For 12 crystals that contain aluminium, the density and mean nearest-neighbour distance were calculated with UPET at the PET-OMat-S level and are given in the table. Values of the mean atomic mass follow from the composition and were not obtained from the calculations.

| crystal | structure | density (g/cm³) | mean atomic mass (u) | mean nearest-neighbour distance (Å) |
|---|---|---|---|---|
| Al8C4S3O | R3m | 2.6 | 24 | 2.00 |
| Y2Sc2Al3N7 | R-3m | 4.8 | 32 | 2.20 |
| AlGa5N6 | P3m1 | 5.5 | 38 | 1.95 |
| Al2Cu | Immm | 4.5 | 39 | 2.68 |
| Al2Ga2AsP3 | Pm | 3.5 | 45 | 2.39 |
| AlIn3N4 | P3m1 | 6.0 | 53 | 2.07 |
| Al3InAs3P | Pm | 3.9 | 56 | 2.47 |
| Al2Ga2SbAs2P | C2 | 4.2 | 62 | 2.47 |
| AlRh | WC type | 7.6 | 65 | 2.57 |
| AlCuRh2 | Pmm2 | 9.1 | 74 | 2.59 |
| Nb3Al | Immm | 7.1 | 76 | 2.82 |
| Al2InBi3 | P6/mmm | 7.8 | 133 | 3.07 |

Crystals with a higher mean atomic mass mostly also have a larger mean nearest-neighbour distance. One exception is Al2Ga2SbAs2P. Its mean atomic mass is higher than that of Al2Cu (62 u against 39 u), but its mean nearest-neighbour distance, 2.47 Å, is smaller than that of Al2Cu, 2.68 Å. Of all crystals in the table, Al2InBi3 has the largest mean nearest-neighbour distance, at 3.07 Å. AlGa5N6 has the smallest, at 1.95 Å.